Crystals that contain nitrogen: calculated mean nearest-neighbour distance, formation energy, Debye temperature and shear modulus

I calculated mean nearest-neighbour distance, formation energy, Debye temperature and shear modulus for 7 crystals that contain nitrogen with PET-OMat-S, using UPET 0.3.1. The results are collected in the table below.

| crystal | structure | mean nearest-neighbour distance (Å) | formation energy (eV/atom) | elastic Debye temperature (K) | shear modulus (GPa) |
|---|---|---|---|---|---|
| Ti2MoN3 | Immm | 2.109 | -1.262 | 637.8 | 110.6 |
| Ta2Nb3N5 | P-6m2 | 2.236 | -1.173 | 669.6 | 218.6 |
| ZrCrN2 | P4/mmm | 2.198 | -1.063 | 654.0 | 125.8 |
| VN | rock salt | 2.063 | -1.039 | 789.1 | 148.0 |
| Y3Al3In2N8 | Pm | 2.025 | -1.026 | 447.8 | 53.1 |
| HfMoN2 | Imm2 | 2.215 | -0.977 | 548.5 | 154.4 |
| GdInN2 | R-3m | 2.422 | -0.712 | 370.2 | 63.7 |

I find the highest Debye temperature for VN (789.1 K) and the lowest for GdInN2 (370.2 K). As a rule, the Debye temperature is higher where the shear modulus is higher, though not in every case. An exception is HfMoN2: its shear modulus (154.4 GPa) is higher than that of ZrCrN2 (125.8 GPa), yet its Debye temperature (548.5 K) is lower than that of ZrCrN2 (654.0 K).